## Mean nearest-neighbour distance and shear modulus of crystals of space group Pm that contain arsenic

The table below gives the mean nearest-neighbour distance and shear modulus of 19 crystals of space group Pm that contain arsenic, calculated with PET-OMAD-S in UPET.

```
crystal,mean nearest-neighbour distance (Å),shear modulus (GPa)
AlGaIn2Sb3As,2.632,23
AlSb3As3P,2.616,25
GaIn5As6,2.576,26
Al3SbAs3P,2.458,27
In4As2PN,2.383,28
Al5In3Sb3As2P3,2.480,28
Al3Ga2In3As8,2.491,30
Al8InBSb4As6,2.452,30
Ga3InSbAs2P,2.461,31
Al3GaSb2AsP,2.466,32
Al3InAs4,2.474,32
Al3Ga3Sb2As4,2.487,33
Al10Sb3As2P5,2.425,34
Al2In3AsPN3,2.125,35
Ga4SbAsP2,2.408,37
Ga2InBAs4,2.293,39
AlGa3As2P2,2.381,41
Al6AsP5,2.373,41
In4B2AsP5,2.236,41
```

The crystals In4As2PN and AlGa3As2P2 have nearly the same mean nearest-neighbour distance (2.383 Å and 2.381 Å), but clearly different values of the shear modulus: 28 GPa and 41 GPa. In most cases, a crystal whose mean nearest-neighbour distance is larger has a lower shear modulus. One exception is Al3Ga3Sb2As4. Its mean nearest-neighbour distance of 2.487 Å is larger than the 2.383 Å of In4As2PN, but its shear modulus, 33 GPa, is higher than that of In4As2PN, 28 GPa. AlGa3As2P2 and Al2In3AsPN3 likewise depart from the pattern. The mean nearest-neighbour distance is larger for AlGa3As2P2 (2.381 Å) than for Al2In3AsPN3 (2.125 Å), whereas the shear modulus is higher for AlGa3As2P2 (41 GPa) than for Al2In3AsPN3 (35 GPa). Of the crystals listed, 3 contain boron. Their mean shear modulus is 37 GPa, compared with 31 GPa for the others.